### Calculated substitution energy, change in volume per atom and distance to the site's neighbours for iron-doped crystals

We calculate the substitution energy, change in volume per atom and distance to the site's neighbours of 12 iron-doped crystals with PBEsol in VASP and collect the values in the table below.

| crystal | crystal structure | defect | substitution energy (eV) | change in volume (%) | mean distance to neighbours (Å) |
|---|---|---|---|---|---|
| YCo2Ge2 | I4/mmm | Fe-doped, cell of 25 atoms | 0.2 | 0.144 | 2.30 |
| MoSiC2 | P3m1 | Fe-doped, cell of 32 atoms | 0.4 | -1.597 | 1.89 |
| ZnAl4Ni | I422 | Fe-doped, cell of 24 atoms | 0.5 | -0.223 | 2.51 |
| ScNi2 | cubic Laves | Fe-doped, cell of 24 atoms | 0.6 | 0.281 | 2.39 |
| LiYCu4 | F-43m | Fe-doped, cell of 24 atoms | 0.8 | -0.257 | 2.46 |
| Al2Ru | I4/mmm | Fe-doped, −0.5% biaxial strain in the (001) plane, cell of 27 atoms | 0.9 | -0.400 | 2.75 |
| CaZn2O3 | P3m1 | Fe-doped, cell of 24 atoms | 1.4 | 0.396 | 1.98 |
| MgZnO2 | Pmn2_1 | Fe-doped, +1% biaxial strain in the (001) plane, cell of 32 atoms | 1.5 | 0.102 | 1.99 |
| Ti3Al | P6_3/mmc | Fe-doped, cell of 24 atoms | 1.7 | -1.096 | 2.79 |
| GaInP2 | Cm | Fe-doped, cell of 32 atoms | 1.8 | -0.697 | 2.29 |
| MgO | wurtzite | Fe-doped, cell of 36 atoms | 4.1 | 0.233 | 2.00 |
| Ba2TiSnO6 | Fm-3m | Fe-doped, cell of 40 atoms | 6.9 | -0.373 | 1.96 |

The substitution energy peaks at 6.9 eV for Fe-doped Ba2TiSnO6 and bottoms out at 0.2 eV for Fe-doped YCo2Ge2. Sorting by the distance to the site's neighbours leaves the substitution energy without any clear pattern. The defects are neutral, and their energies refer to atoms exchanged with the pure elements.